Data on crystals that contain rhenium: maximum zone-centre phonon frequency without LO shift and longitudinal speed of sound

Calculations with PET-OMAD-S in UPET gave the maximum zone-centre phonon frequency without LO shift and longitudinal speed of sound listed here for 11 crystals that contain rhenium.

\begin{tabular}{lrrr}
\hline
crystal & structure & max. phonon at Γ, no LO shift (cm⁻¹) & longitudinal speed of sound (km/s) \\
\hline
ReW2O9 & P-3m1 & 1003.00 & 7.530 \\
ReW3O12 & Im-3m & 991.98 & 7.556 \\
ReMoO6 & P4mm & 956.46 & 7.942 \\
CrReO6 & P4mm & 929.16 & 6.234 \\
ReO3 & ReO3 type & 710.45 & 7.575 \\
TaReWP3 & Cm & 433.23 & 5.577 \\
ReTeS & F-43m & 427.48 & 3.909 \\
Ta2ReMoP4 & Pmm2 & 425.03 & 5.766 \\
Re2Si & I4/mmm & 349.96 & 5.410 \\
TiTaRe2 & Pmmm & 315.49 & 4.738 \\
RhRe & P4/mmm & 138.85 & 5.743 \\
\hline
\end{tabular}

The highest longitudinal speed of sound in the table belongs to ReMoO6, at 7.942 km/s, and the lowest to ReTeS, at 3.909 km/s. A higher longitudinal speed of sound is, as a rule, accompanied by a higher maximum zone-centre phonon frequency without LO shift.

RhRe departs from this pattern relative to ReTeS. Its longitudinal speed of sound is higher, 5.743 km/s against 3.909 km/s, while its maximum zone-centre phonon frequency without LO shift is lower, 138.85 cm⁻¹ against 427.48 cm⁻¹. Splitting the table gives a mean longitudinal speed of sound of 7.367 km/s for the 5 crystals that contain oxygen and 5.191 km/s for all others.